Here we give the band gap and effective electron mass of 6 crystals that contain aluminium. The values come from PBEsol calculations in GPAW 26.7.0. Before these calculations, all structures had been relaxed with PBE. The calculations do not give the mean atomic mass. We obtain it from the formula.

```
crystal	band gap (eV)	mean atomic mass (u)	electron mass (mₑ)
BaTiAl2O6 (R-3)	3.23	33.52	2.30
AlIn2As2P (Cm)	0.40	72.91	0.04
ScAlN2 (Cm)	2.80	24.99	1.12
BaTiAlBO6 (R3)	3.78	31.90	1.97
ScAl5WO12 (P1)	2.91	29.25	3.06
AlGaInP3 (Imm2)	1.30	50.74	0.12
```

ScAl5WO12 has the largest effective electron mass in the table, 3.06 mₑ. AlIn2As2P has the smallest, 0.04 mₑ. In most cases, a crystal with a larger effective electron mass also has a larger band gap. This is a tendency, not a law. BaTiAlBO6 and ScAl5WO12 are a counterexample. With 3.06 mₑ against 1.97 mₑ, ScAl5WO12 has the larger effective electron mass. But its band gap is smaller: 2.91 eV, against 3.78 eV for BaTiAlBO6. Split the table in two. The 3 crystals that contain oxygen have a mean effective electron mass of 2.44 mₑ. The remaining ones average 0.43 mₑ.